## Computed density, mean nearest-neighbour distance and formation energy across crystals that contain boron

Calculations with PBEsol in VASP give the density, mean nearest-neighbour distance and formation energy shown here. The set holds 13 crystals that contain boron. Unlike the other values, the mean atomic mass is not computed. It is read off the formula.

```
crystal             mean atomic mass (u)  density (g/cm³)  mean nearest-neighbour distance (Å)  formation energy (eV/atom)
CoAuB2 (Amm2)                      69.38            11.70                               1.9170                        0.27
La3Fe4Os4B6 (Fmm2)                 86.23            11.07                               2.2311                       -0.32
Hg3Ge3B2C2 (P-6m2)                 86.53             8.86                               2.1892                        1.00
Fe6CoNiB8 (C2)                     33.70             7.22                               1.9458                       -0.44
Mn3CoB4 (Pm)                       33.37             6.97                               1.9676                       -0.51
B6Bi (R-3m)                        39.12             6.11                               1.8179                        0.18
Mg2Ni3B (R-3m)                     39.25             5.70                               2.3101                       -0.23
In4BSb2P3 (Cm)                     80.65             5.36                               2.3903                        0.05
In2B2SbP3 (Cmm2)                   58.24             5.04                               2.1604                        0.15
AlB3As2N2 (Cm)                     29.66             4.52                               1.7675                       -0.23
Ba2CdB6O12 (R-3)                   30.66             4.20                               1.5347                       -2.56
AlB2SbN2 (Cm)                      33.06             3.68                               1.6756                       -0.47
Li2BC2 (I4/mmm)                     9.74             1.70                               1.7243                        0.78
```

- Density spans from 1.70 g/cm³ for Li2BC2 to 11.70 g/cm³ for CoAuB2. So CoAuB2 has the highest density and Li2BC2 the lowest density.
- There is a tendency here. Crystals with a higher density mostly show a higher mean atomic mass too.
- Fe6CoNiB8 goes against this. Its density is higher than that of In4BSb2P3, 7.22 g/cm³ against 5.36 g/cm³. Yet its mean atomic mass is lower: 33.70 u against 80.65 u.
- Density depends on two things: mean atomic mass and volume per atom. The atoms of In4BSb2P3 are heavier than those of Fe6CoNiB8. They also take up more room, 25.0 Å³ against 7.8 Å³. That makes In4BSb2P3 the less dense crystal.
- A mean density of 8.63 g/cm³ holds for the 3 crystals that contain cobalt. The remaining crystals average 5.62 g/cm³.